# Overview of distance to the site's neighbours, maximum atomic spin moment and substitution energy for point defects in crystals that contain tungsten

Below are 13 point defects in crystals that contain tungsten with their distance to the site's neighbours, maximum atomic spin moment and substitution energy, as calculated in the unnamed plane-wave code with PBEsol.

| crystal | crystal structure | defect | mean distance to neighbours (Å) | max. spin moment of an atom (μB) | substitution energy (eV) |
|---|---|---|---|---|---|
| MgWO4 | P2/c | P-doped, cell of 24 atoms | 1.7442 | 0.3 | 6.9 |
| CrW2MoN4 | Cm | C-doped, cell of 24 atoms | 2.1022 | 0.7 | 0.4 |
| ZnWO4 | P2/c | P-doped, cell of 24 atoms | 2.2396 | 0.3 | 5.9 |
| WPbO4 | I4_1/a | P-doped, cell of 24 atoms | 2.2876 | 0.3 | 5.6 |
| Cu2WP2Cl2 | – | Ta-doped, sheet, cell of 28 atoms | 2.3254 | 0.1 | −1.0 |
| ThWB4 | Cmmm | Mn-doped, cell of 24 atoms | 2.3882 | 0.7 | 0.2 |
| WTeSe | – | P-doped, sheet, cell of 36 atoms | 2.3894 | 0.2 | 1.3 |
| Co3W | P6_3/mmc | Ni-doped, cell of 24 atoms | 2.5117 | 0.3 | 0.0 |
| Ru6WMo | P-6m2 | Fe-doped, cell of 24 atoms | 2.6700 | 1.5 | 0.2 |
| WMo2 | C2/m | Mn-doped, cell of 36 atoms | 2.6996 | 1.9 | 0.6 |
| TaW5Mo2 | Pm | Fe-doped, cell of 32 atoms | 2.7071 | 2.2 | 0.9 |
| W | bcc | Fe-doped, cell of 32 atoms | 2.7082 | 2.2 | 0.8 |
| TiAl6W | P4/mmm | Fe-doped, cell of 32 atoms | 2.7457 | 1.8 | −0.3 |

On the whole, the distance to the site's neighbours and the maximum atomic spin moment go up together: a larger distance to the site's neighbours tends to come with a larger maximum atomic spin moment. P-doped WTeSe and C-doped CrW2MoN4 go the other way. Although the distance to the site's neighbours of P-doped WTeSe (2.3894 Å) is larger than that of C-doped CrW2MoN4 (2.1022 Å), the maximum atomic spin moment of P-doped WTeSe (0.2 μB) is smaller than that of C-doped CrW2MoN4 (0.7 μB).

All defects here are neutral. Their energies assume that atoms are exchanged with the pure elements.